# Calculated mean nearest-neighbour distance and density of states near the Fermi level of crystals of space group P4/mmm

For 8 crystals of space group P4/mmm, the table gives the mean nearest-neighbour distance and density of states near the Fermi level. These are calculated values, obtained with vdW-DF-cx in SIESTA.

```
crystal    mean nearest-neighbour distance (Å)  DOS within 0.2 eV of the Fermi level (states/eV per atom)
NbIr                                    2.7891                                                       0.80
Ni2W3                                   2.6327                                                       0.81
Al2CoRu                                 2.5362                                                       0.60
V2MnFe                                  2.4609                                                       0.97
TaNbN2                                  2.1990                                                       0.47
SrNb2PbO6                               2.1833                                                       0.32
Sr2TiTaO6                               2.1289                                                       0.20
AlRuBi2O6                               2.0659                                                       0.39
```

The density of states near the Fermi level ranges from 0.20 states/eV per atom for Sr2TiTaO6 up to 0.97 states/eV per atom for V2MnFe. Crystals with a higher density of states near the Fermi level mostly have a larger mean nearest-neighbour distance as well. V2MnFe and NbIr go against this. Although V2MnFe has the higher density of states near the Fermi level of the two (0.97 states/eV per atom and 0.80 states/eV per atom), its mean nearest-neighbour distance of 2.4609 Å is smaller than the 2.7891 Å of NbIr. The mean density of states near the Fermi level is 0.30 states/eV per atom for the 3 crystals that contain oxygen and 0.73 states/eV per atom for all the others. Calculations of this kind do not tell us whether all of these crystals can actually be made. Some of them exist only on paper.